For 19 crystals of space group I4_1/amd, the band gap and maximum zone-centre phonon frequency without LO shift were calculated with PBEsol using VASP. The results are collected in the following table.

| crystal | band gap (eV) | max. phonon at Γ, no LO shift (cm⁻¹) |
|---|---|---|
| LaGa2 | 0.000 | 241 |
| YScN2 | 0.000 | 481 |
| Si2Sn | 0.000 | 434 |
| ZnCdO2 | 0.000 | 464 |
| Pb | 0.000 | 89 |
| Li3AlN2 | 0.515 | 975 |
| HfSiSe4 | 0.666 | 465 |
| MgHfN2 | 0.688 | 566 |
| BaLi4N2 | 0.692 | 685 |
| LiInS2 | 0.920 | 307 |
| AuCl | 1.435 | 334 |
| LiInO2 | 1.921 | 544 |
| YSbO4 | 2.322 | 806 |
| VInO4 | 2.529 | 908 |
| TiSnO4 | 2.696 | 881 |
| LuVO4 | 2.857 | 905 |
| LiScO2 | 3.873 | 510 |
| LuTaO4 | 4.232 | 937 |
| LaPO4 | 5.032 | 998 |

The maximum zone-centre phonon frequency without LO shift ranges from 89 cm⁻¹ for Pb to 998 cm⁻¹ for LaPO4. Crystals with a larger band gap tend to have a higher maximum zone-centre phonon frequency without LO shift as well, although the relation is not strict. A counterexample is provided by LiScO2 and Li3AlN2. The former has the larger band gap, 3.873 eV as opposed to 0.515 eV, but the lower maximum zone-centre phonon frequency without LO shift, 510 cm⁻¹ as opposed to 975 cm⁻¹. The comparison between LiInS2 and YScN2 yields an additional exception, since LiInS2 combines the larger band gap (0.920 eV versus 0.000 eV) with a maximum zone-centre phonon frequency without LO shift that is lower than that of YScN2 (307 cm⁻¹ versus 481 cm⁻¹). For the rest of the table the mean maximum zone-centre phonon frequency without LO shift is 458 cm⁻¹, whereas for the 9 crystals that contain oxygen it is 773 cm⁻¹.